## Calculated volume per atom, density and Debye temperature for crystals that contain phosphorus

Here are 14 crystals that contain phosphorus with their volume per atom, density and Debye temperature. The values were calculated with PET-OMAD-S+D3(BJ), using UPET 0.3.1.

| crystal | structure | volume per atom (Å³) | density (g/cm³) | elastic Debye temperature (K) |
|---|---|---|---|---|
| AlP | zinc blende | 19.964 | 2.410 | 515 |
| Al5AsP4 | R3m | 20.400 | 2.716 | 472 |
| Al5GaAs2P4 | Cm | 20.628 | 3.209 | 422 |
| Al3SbAsP | Imm2 | 23.231 | 3.676 | 348 |
| ScGa2In3P6 | Cm | 22.939 | 4.311 | 278 |
| AlIn3P4 | Pmm2 | 23.379 | 4.398 | 315 |
| Ga3In2P5 | R3m | 21.576 | 4.569 | 337 |
| CaMgPb2P4 | I-4 | 27.231 | 4.594 | 160 |
| Ga4In2AsP5 | Cm | 21.587 | 4.733 | 331 |
| Ga4In4AsP7 | Pm | 22.304 | 4.792 | 321 |
| InP | zinc blende | 24.688 | 4.903 | 289 |
| InP | wurtzite | 24.684 | 4.904 | 284 |
| Ga4As3P | Amm2 | 21.360 | 5.195 | 329 |
| In6SbAs3P2 | P31m | 27.272 | 5.568 | 233 |

AlP has the highest Debye temperature in the table, at 515 K. The lowest Debye temperature belongs to CaMgPb2P4, at 160 K. On the whole, the volume per atom goes down as the Debye temperature goes up: where the Debye temperature is higher, the volume per atom is mostly smaller. The tendency does not hold for Al3SbAsP and Ga4As3P. Although Al3SbAsP has a higher Debye temperature (348 K against 329 K), its volume per atom (23.231 Å³) is larger than that of Ga4As3P (21.360 Å³).